## Minimum direct gaps of crystals of space group R3m that contain carbon

I calculated the minimum direct gaps of 8 crystals of space group R3m that contain carbon with PBEsol, using SIESTA, and collect the results in the table below. All calculations start from structures that I relaxed previously with PBE. The mean atomic mass follows from the formula and does not depend on the calculations.

| crystal | mean atomic mass (u) | minimum direct gap (eV) |
|---|---|---|
| Si6GeC7 | 23.23 | 3.000 |
| Si6SnC7 | 26.52 | 2.258 |
| HfSi6C7 | 30.79 | 1.226 |
| ZrSiC2 | 35.83 | 0.966 |
| ZrSi6C7 | 24.56 | 0.950 |
| SnC | 65.36 | 0.895 |
| HfC | 95.25 | 0.709 |
| ZrC | 51.62 | 0.683 |

The minimum direct gap ranges from 0.683 eV for ZrC to 3.000 eV for Si6GeC7. I observe a general tendency for the minimum direct gap to be smaller in crystals whose mean atomic mass is higher, with some exceptions. I find a departure from this tendency in HfSi6C7 and ZrSi6C7. The mean atomic mass is 30.79 u for HfSi6C7 and 24.56 u for ZrSi6C7, so it is higher for HfSi6C7, yet the minimum direct gap of HfSi6C7, 1.226 eV, is larger than the 0.950 eV of ZrSi6C7. Of the crystals in the table, 5 contain silicon. Their minimum direct gap averages 1.680 eV, against 0.762 eV for all others.